### Calculated minimum direct gap and effective electron mass of crystals of four elements

For 8 crystals of four elements, the table gives the minimum direct gap and effective electron mass obtained from PBEsol calculations in GPAW. Structures used here come from an earlier relaxation with PBE.

```
crystal              minimum direct gap (eV)  electron mass (mₑ)
Sr2ScTaO6 (C2/m)                        3.38                0.67
BaHfAl2O6 (R32)                         3.14                0.50
Ge2CSO (Cc)                             1.63                0.37
Ba3ZrSn2O9 (P4/mmm)                     1.50                0.23
BaZrAg2Te4 (Cmm2)                       1.50                0.46
ZnCdSn2O6 (R3)                          1.10                0.16
Mg2Cd2Te3Se (Amm2)                      1.03                0.12
Zr2HfTiS8 (P-4m2)                       0.30                0.15
```

Of all entries, Sr2ScTaO6 shows the largest minimum direct gap and Zr2HfTiS8 the smallest, with 3.38 eV and 0.30 eV respectively. Where the effective electron mass is larger, the minimum direct gap is usually larger too. An exception is BaZrAg2Te4 against Ge2CSO: BaZrAg2Te4 has the larger effective electron mass of the two (0.46 mₑ against 0.37 mₑ), yet its minimum direct gap of 1.50 eV is smaller than that of Ge2CSO (1.63 eV).